Computed transverse speed of sound, volume per atom and bulk modulus for crystals of space group Pmm2 that contain platinum

The following table gives transverse speed of sound, volume per atom and bulk modulus for 13 crystals of space group Pmm2 that contain platinum. The values were obtained with EAM, as implemented in LAMMPS. Only the chemical formula is needed for the mean atomic mass, so it is not a result of the calculations.

```
crystal	mean atomic mass (u)	transverse speed of sound (km/s)	volume per atom (Å³)	bulk modulus (GPa)
Fe2CoNi4Pt	75	2.348	11.4	173
Co6NiPt	76	2.386	11.4	195
Co4Ni2Cu5Pt	72	2.402	11.5	156
FeCo2Pt	92	1.839	11.6	203
Fe2CoPt	91	1.814	11.9	172
Fe3NiPdPt	88	1.985	12.5	159
Ni2PdPt	105	1.653	12.7	184
CoNiPt2	127	1.842	12.8	219
Fe3Co4Pd4Pt	85	2.262	12.9	184
FeCoPt2	126	1.950	12.9	221
Fe2Ni2AuPt3	126	1.796	13.0	196
AlCoNiPt	85	2.083	13.1	153
AgAuPt2	174	1.623	15.7	205
```

In general, the mean atomic mass is higher where the bulk modulus is higher. The tendency fails for Co6NiPt and Fe2CoPt. Although Co6NiPt has the higher bulk modulus, 195 GPa against 172 GPa, its mean atomic mass of 76 u is lower than the 91 u of Fe2CoPt. In this set, AlCoNiPt has the lowest bulk modulus, 153 GPa, and FeCoPt2 the highest, 221 GPa.